# Density and bulk modulus for crystals that contain mercury

The table lists density and bulk modulus for 14 crystals that contain mercury, calculated with PBEsol in the unnamed code.

\begin{tabular}{lrrr}
\hline
crystal & structure & density (g/cm³) & bulk modulus (GPa) \\
\hline
K2ZnHgAs2 & P-6m2 & 4.904 & 31.57 \\
Zn2CdHg2Te5 & Imm2 & 6.717 & 44.80 \\
MgHg3S4 & P3m1 & 6.349 & 59.03 \\
Mg2CdHgTe4 & P3m1 & 5.343 & 38.57 \\
Cd5HgTe6 & P3m1 & 6.176 & 41.21 \\
NaHgP & P6\_3mc & 5.577 & 33.21 \\
Ba2CrHgS4 & P4/mmm & 4.833 & 35.05 \\
MgHg3SO3 & P3m1 & 7.989 & 81.25 \\
Ca2MgHg3O6 & C2/m & 7.083 & 82.42 \\
Cd2HgSe2S & P3m1 & 6.266 & 54.45 \\
HgS & zinc blende & 7.616 & 60.30 \\
Cu2HgSiSe2S2 & Fmm2 & 5.891 & 75.53 \\
Zn3HgTe4 & P6\_3mc & 6.403 & 47.66 \\
CdHgS2 & Cm & 6.255 & 60.80 \\
\hline
\end{tabular}

In most cases, the higher the bulk modulus, the higher the density. Compare Cu2HgSiSe2S2 and Zn2CdHg2Te5: bulk modulus 75.53 GPa against 44.80 GPa, density 5.891 g/cm³ against 6.717 g/cm³. Here the higher bulk modulus comes with a density that is lower. Compared with Zn3HgTe4, CdHgS2 too has the higher bulk modulus (60.80 GPa against 47.66 GPa) but a density that is lower (6.255 g/cm³ against 6.403 g/cm³). The density of MgHg3SO3, 7.989 g/cm³, is the highest in the table. That of Ba2CrHgS4, 4.833 g/cm³, is the lowest.